The table lists 11 films that contain aluminium with their band gap, electron affinity, surface energy and ionisation energy, all calculated with PBE in VASP.

```
crystal	crystal structure	film	band gap (eV)	electron affinity (eV)	surface energy (J/m²)	ionisation energy (eV)
ScAlMgO4(11-20)	R3m	6.5 Å	3.6	2.19	1.15	5.82
MgAlGaO4(11-20)	R3m	4.8 Å	2.7	3.75	0.75	6.44
Al4GaAs5(11-20)	R3m	4.1 Å	1.9	3.69	0.54	5.54
Al2GaAs3(100)	I-4m2	4.0 Å	1.8	3.71	0.53	5.50
AlB3N4(11-20)	P3m1	4.1 Å	1.7	3.54	1.42	5.24
Al3AsN2(100)	Imm2	9.9 Å	1.3	3.81	0.83	5.16
Al2InAs2P(100)	Imm2	8.2 Å	1.2	4.06	0.64	5.30
AlGaIn2P4(11-20)	P3m1	6.1 Å	1.2	4.38	0.61	5.58
ScAl2GaN4(110)	P4mm	8.6 Å	1.1	3.04	0.86	4.10
AlCuTe2(110)	I-42d	10.8 Å	1.0	4.07	0.32	5.03
AlInCu2O4(10-10)	P-3m1	10.8 Å	0.4	4.56	0.38	4.95
```

Crystals with a larger band gap mostly have a higher ionisation energy as well, though not in every case. This does not hold for AlB3N4(11-20) against AlGaIn2P4(11-20). With 1.7 eV its band gap is larger than the 1.2 eV of AlGaIn2P4(11-20), but its ionisation energy is lower: 5.24 eV compared with 5.58 eV. Split by whether they contain nitrogen, the crystals give mean ionisation energies of 4.83 eV (the 3 that do) and 5.52 eV (the rest). The highest ionisation energy in the set belongs to MgAlGaO4(11-20) at 6.44 eV, the lowest to ScAl2GaN4(110) at 4.10 eV.